The density, minimum optical phonon frequency, volume per atom and maximum zone-centre phonon frequency without LO shift of 8 crystals of three elements are shown below. They were computed with VASP at the LDA level.

| crystal | density (g/cm³) | min. optical phonon at Γ (cm⁻¹) | volume per atom (Å³) | max. phonon at Γ, no LO shift (cm⁻¹) |
|---|---|---|---|---|
| In4Sb3P (P-43m) | 5.670 | 43.9 | 31.3 | 281 |
| ZnPt5Si (P4/mmm) | 17.192 | 62.0 | 14.7 | 393 |
| NbAlRu2 (P4/mmm) | 9.470 | 159.4 | 14.1 | 377 |
| GaAlN2 (P-6m2) | 5.056 | -280.6 | 10.2 | 687 |
| LiZnAs (half-Heusler) | 4.986 | 189.8 | 16.3 | 339 |
| ZrTiSi2 (Pmmm) | 5.221 | 53.9 | 15.5 | 379 |
| V3Al3N8 (P-6) | 3.372 | 81.3 | 12.2 | 954 |
| Na2Ca3Te4 (P-43m) | 3.225 | 35.1 | 38.7 | 233 |

The maximum zone-centre phonon frequency without LO shift and the volume per atom tend to move in opposite directions. A higher maximum zone-centre phonon frequency without LO shift usually goes with a smaller volume per atom. ZnPt5Si goes against this tendency when set beside NbAlRu2. Its maximum zone-centre phonon frequency without LO shift is higher (393 cm⁻¹ against 377 cm⁻¹). Its volume per atom is larger (14.7 Å³ against 14.1 Å³). Averaged over the 3 crystals that contain aluminium, the volume per atom is 12.2 Å³. Averaged over the others, it is 23.3 Å³. An imaginary phonon frequency appears in the table as a negative value. Where one occurs, the structure is not stable in its present form.